# Computed minimum direct gaps of crystals of space group R3m

The table lists the minimum direct gaps of 14 crystals of space group R3m, calculated with PBE0@PBE in GPAW 26.7.0. Before these calculations, PBE relaxes the crystal structures. The formula alone fixes the mean atomic mass, so it is not a calculated result.

```json
[
  {"crystal": "RbAgIBr", "mean atomic mass (u)": 100.0, "minimum direct gap (eV)": 4.060},
  {"crystal": "CdZnS2", "mean atomic mass (u)": 60.5, "minimum direct gap (eV)": 2.954},
  {"crystal": "AlGaSbAs", "mean atomic mass (u)": 73.3, "minimum direct gap (eV)": 1.446},
  {"crystal": "K2ZrAlBO6", "mean atomic mass (u)": 27.6, "minimum direct gap (eV)": 5.889},
  {"crystal": "ZrAlAg2BO6", "mean atomic mass (u)": 40.1, "minimum direct gap (eV)": 3.318},
  {"crystal": "Li2ZrAlBO6", "mean atomic mass (u)": 21.7, "minimum direct gap (eV)": 5.456},
  {"crystal": "Zn2SeS", "mean atomic mass (u)": 60.4, "minimum direct gap (eV)": 3.083},
  {"crystal": "LuAlO3", "mean atomic mass (u)": 50.0, "minimum direct gap (eV)": 6.203},
  {"crystal": "SiPbC2", "mean atomic mass (u)": 64.8, "minimum direct gap (eV)": 2.094},
  {"crystal": "KBrO3", "mean atomic mass (u)": 33.4, "minimum direct gap (eV)": 6.287},
  {"crystal": "Na2ZrAlBO6", "mean atomic mass (u)": 24.6, "minimum direct gap (eV)": 5.382},
  {"crystal": "CdPbSeS", "mean atomic mass (u)": 107.7, "minimum direct gap (eV)": 2.627},
  {"crystal": "KNbO3", "mean atomic mass (u)": 36.0, "minimum direct gap (eV)": 5.860},
  {"crystal": "NaNbO3", "mean atomic mass (u)": 32.8, "minimum direct gap (eV)": 5.949}
]
```

AlGaSbAs shows the smallest minimum direct gap, 1.446 eV, and KBrO3 the largest, 6.287 eV. In most pairs of crystals, the one with the higher mean atomic mass has the smaller minimum direct gap. Compare LuAlO3 with Na2ZrAlBO6: LuAlO3 has the higher mean atomic mass (50.0 u versus 24.6 u) but the larger minimum direct gap (6.203 eV versus 5.382 eV).